## Computed layer spacing, energy above the bulk and mean nearest-neighbour distance for sheets that contain bromine

This entry records the layer spacing, energy above the bulk and mean nearest-neighbour distance of 10 sheets that contain bromine. The values came from MACE-MPA-0+D3(BJ) calculations run in MACE.

| crystal | form | layer spacing (Å) | energy above the bulk (J/m²) | mean nearest-neighbour distance (Å) |
|---|---|---|---|---|
| ZrBrN | 2 layers | 8.5162 | 0.22 | 2.3598 |
| NiBr2 | 4 layers | 6.1106 | 0.29 | 2.5253 |
| CdBr2 | 5 layers | 6.2059 | 0.22 | 2.7995 |
| CrBr2 | 2 layers | 6.1524 | 0.31 | 2.5329 |
| NbSeSBr2 | 2 layers | 6.3383 | 0.36 | 2.4585 |
| ZrAsBr | 5 layers | 6.1814 | 0.56 | 2.6930 |
| Nb2SeS3Br4 | 2 layers | 6.3063 | 0.38 | 2.4258 |
| NbBr2O | 2 layers | 6.5697 | 0.28 | 2.2576 |
| LiBiBr2Cl2 | 3 layers | 4.9556 | 0.21 | 2.6636 |
| HfTiAs2Br2 | 2 layers | 6.2729 | 0.52 | 2.6081 |

Of the crystals in the table, CdBr2 had the largest mean nearest-neighbour distance (2.7995 Å) and NbBr2O the smallest mean nearest-neighbour distance (2.2576 Å). Crystals with a larger mean nearest-neighbour distance mostly had a smaller layer spacing. One case ran the other way: CdBr2, with the larger mean nearest-neighbour distance (2.7995 Å against 2.5253 Å for NiBr2), had a layer spacing of 6.2059 Å, larger than the 6.1106 Å of NiBr2.